### Crystals that contain vanadium: c-axis thermal expansion coefficient at 300 K and elastic constant C44

The following table contains c-axis thermal expansion coefficient at 300 K and elastic constant C44 for 9 crystals that contain vanadium. The values were calculated with VASP 6.6.1 at the PBEsol level.

| crystal | c-axis thermal expansion coefficient at 300 K (×10⁻⁶/K) | C44 (GPa) |
|---|---|---|
| VMoC2 (P-3m1) | 2 | 250.5 |
| VP (NiAs type) | 4 | 236.4 |
| NbVN2 (P-6m2) | 4 | 243.6 |
| VWN2 (P-6m2) | 5 | 203.9 |
| VWSi4 (P4/mmm) | 7 | 217.1 |
| VSi2 (I4/mmm) | 9 | 210.1 |
| V2Sn (I4/mmm) | 10 | 98.0 |
| VAl3 (I4/mmm) | 11 | 107.3 |
| VSe (WC type) | 11 | 119.8 |

Crystals with a larger c-axis thermal expansion coefficient at 300 K tend to have a lower elastic constant C44. This tendency is not followed by VSe and V2Sn. Although VSe has the larger c-axis thermal expansion coefficient at 300 K (11 ×10⁻⁶/K against 10 ×10⁻⁶/K), its elastic constant C44 is higher (119.8 GPa against 98.0 GPa).